Calculated density and Debye temperature are given below for 7 crystals of space group Fmm2 that contain silicon. All values were obtained with PET-OMat-S using UPET.

\begin{tabular}{lrr}
\hline
crystal & density (g/cm³) & elastic Debye temperature (K) \\
\hline
SiGe4Sn3C8 & 5.95 & 613.4 \\
W2MoSi4Ge2 & 9.36 & 531.6 \\
Si2SnC & 4.09 & 441.1 \\
Ti2V2SiGe3 & 6.10 & 418.3 \\
TiTa3Si2 & 11.18 & 402.2 \\
ZrTa3Si2 & 11.30 & 394.8 \\
HfTa3Si2 & 12.87 & 370.2 \\
\hline
\end{tabular}

Of the crystals listed, HfTa3Si2 has the highest density (12.87 g/cm³) and Si2SnC the lowest (4.09 g/cm³). The density and the Debye temperature tend to move in opposite directions across the table. The tendency does not hold for SiGe4Sn3C8 and Si2SnC. Although SiGe4Sn3C8 has a higher Debye temperature (613.4 K, against 441.1 K for Si2SnC), its density of 5.95 g/cm³ is higher than the 4.09 g/cm³ of Si2SnC. For TiTa3Si2 11.18 g/cm³, ZrTa3Si2 11.30 g/cm³, HfTa3Si2 12.87 g/cm³, which differ only in one element taken from successive rows of the same group, the density rises each time. It should be borne in mind that such calculations do not establish whether all of these crystals can be made. Some are only on paper.